# A table of refractive index at 193 nm, mean nearest-neighbour distance and refractive index at 589 nm for crystals that contain oxygen

The table below collects the refractive index at 193 nm, mean nearest-neighbour distance and refractive index at 589 nm for 10 crystals that contain oxygen, computed with HSE06 in VASP 6.6.1. One column doesn't come from the calculations at all. The mean atomic mass follows directly from each formula.

| crystal | structure | refractive index at 193 nm | mean atomic mass (u) | mean nearest-neighbour distance (Å) | refractive index at 589 nm |
|---|---|---|---|---|---|
| NaO | P4_2/mnm | 1.5 | 19 | 1.890 | 1.436 |
| KO | P4_2/mnm | 1.6 | 28 | 2.040 | 1.509 |
| Mg5HgO6 | P-6m2 | 1.8 | 35 | 2.060 | 1.702 |
| Sr2TaAlO6 | P4/mmm | 2.5 | 48 | 2.103 | 1.987 |
| LiNbO3 | P4mm | 3.0 | 30 | 1.910 | 1.991 |
| LaAlO3 | cubic perovskite | 2.5 | 43 | 2.045 | 2.001 |
| Li3BiO4 | I-43m | 1.7 | 37 | 2.003 | 2.010 |
| AlCuO2 | P6_3/mmc | 1.6 | 31 | 1.876 | 2.073 |
| K2TaNbO6 | R3m | 2.3 | 45 | 2.086 | 2.131 |
| BaTi2PbO6 | P4mm | 2.3 | 54 | 2.043 | 2.332 |

Nothing in the table has a refractive index at 589 nm above that of BaTi2PbO6, 2.332, or below that of NaO, 1.436. Most of the time, the crystal with the higher refractive index at 589 nm is also the one with the higher mean atomic mass. Not every pair fits. With 2.073, AlCuO2 has a higher refractive index at 589 nm than Sr2TaAlO6 (1.987), and still its mean atomic mass of 31 u is lower than that of Sr2TaAlO6, 48 u. A pair worth pointing out is Sr2TaAlO6 and LiNbO3, whose refractive index at 589 nm is nearly equal at 1.987 and 1.991 while their mean atomic mass clearly isn't, at 48 u and 30 u.